For each of 12 crystals that contain tin, the table gives the mean nearest-neighbour distance and Young's modulus, computed with LDA using the unnamed code.

| crystal | mean nearest-neighbour distance (Å) | Young's modulus (GPa) |
|---|---|---|
| SiGe2SnO8 (C2/m) | 1.8285 | 354 |
| Si7SnC8 (F-43m) | 1.8886 | 402 |
| Si7GeSnC7 (R3m) | 1.9372 | 302 |
| Si7Ge3SnC5 (Cm) | 2.0081 | 199 |
| SnO2 (P4_2/mnm) | 2.0447 | 242 |
| Ge3Sn4C (P-43m) | 2.3921 | 88 |
| Ti4Fe8Sn3C (Pm-3m) | 2.4193 | 238 |
| GeSn3Se2S6 (C2/m) | 2.4969 | 71 |
| ScPdSn (half-Heusler) | 2.7110 | 98 |
| YPdSn (half-Heusler) | 2.8107 | 82 |
| Mg2Sn (antifluorite) | 2.8854 | 76 |
| Sn2Pb2Se3S (I4/mmm) | 2.9352 | 84 |

On the whole, crystals with a higher Young's modulus have a smaller mean nearest-neighbour distance, though the rule is not strict. One pair that breaks the pattern is Sn2Pb2Se3S and GeSn3Se2S6. Although Sn2Pb2Se3S has a higher Young's modulus (84 GPa, compared with 71 GPa for GeSn3Se2S6), its mean nearest-neighbour distance is larger (2.9352 Å, compared with 2.4969 Å). Among the 4 crystals that contain silicon, the mean Young's modulus comes to 314 GPa, whereas the other crystals average 122 GPa.